Calculated formation energy and band gap of crystals that contain sodium

Here we compare 11 crystals that contain sodium by their formation energy and band gap. The values are not measured but calculated, with PBEsol in SIESTA 5.4.2.

```
crystal              formation energy (eV/atom)  band gap (eV)
Na2Mg2TeC (Pmm2)                          0.092           0.00
Na4AlAgSn2 (C2/m)                        -0.136           0.00
NaIn2 (P6_3/mmc)                         -0.140           0.00
Na4PdPtAs4 (C2/m)                        -0.402           0.00
Na2Co3P2Cl2 (C2/c)                       -0.479           0.00
Na2LiTlTe3 (P4/mmm)                      -0.500           0.00
Na2NiO2 (Immm)                           -1.248           0.38
Na6SbAsO8 (P23)                          -1.591           2.49
NaMo3O9 (P6/mmm)                         -2.134           0.00
NaTlGeF6 (F-43m)                         -2.455           4.81
KNaGeF6 (F-43m)                          -2.779           5.61
```

Of all the crystals listed, Na2Mg2TeC has the highest formation energy (0.092 eV/atom) and KNaGeF6 the lowest (-2.779 eV/atom). There is a tendency for formation energy and band gap to run in opposite directions: a higher formation energy generally comes with a smaller band gap. Compare Na2NiO2 with NaMo3O9. The formation energy of Na2NiO2 is -1.248 eV/atom, that of NaMo3O9 -2.134 eV/atom, and yet the band gap of Na2NiO2 (0.38 eV) is larger than that of NaMo3O9 (0.00 eV).

Band gaps calculated with PBEsol are usually smaller than measured ones.